Using the unnamed code with r2SCAN+D3(BJ), the band gap and formation energy were computed for 12 crystals of two elements. The table below summarises the results.

| crystal | structure | band gap (eV) | formation energy (eV/atom) |
|---|---|---|---|
| Al2O3 | R-3c | 7.24 | -3.355 |
| Si3N4 | P6_3/m | 5.02 | -1.340 |
| Y2O3 | Ia-3 | 4.71 | -3.929 |
| AlN | R3m | 4.48 | -1.661 |
| SiN | Pnnm | 2.06 | -1.021 |
| SbS2 | C2/m | 0.94 | -0.315 |
| V2S5 | C2/c | 0.31 | -0.901 |
| V2Al | I4/mmm | 0.00 | -0.220 |
| TiV | Cmmm | 0.00 | 0.141 |
| TiS5 | Cmcm | 0.00 | -0.764 |
| VSi2 | P6_422 | 0.00 | -0.531 |
| Zn2Al7 | P-31m | 0.00 | 0.027 |

Crystals with a larger band gap tended to have a lower formation energy. Compared with TiS5, SbS2 had a larger band gap, 0.94 eV against 0.00 eV, and yet a higher formation energy, -0.315 eV/atom against -0.764 eV/atom, contrary to the tendency.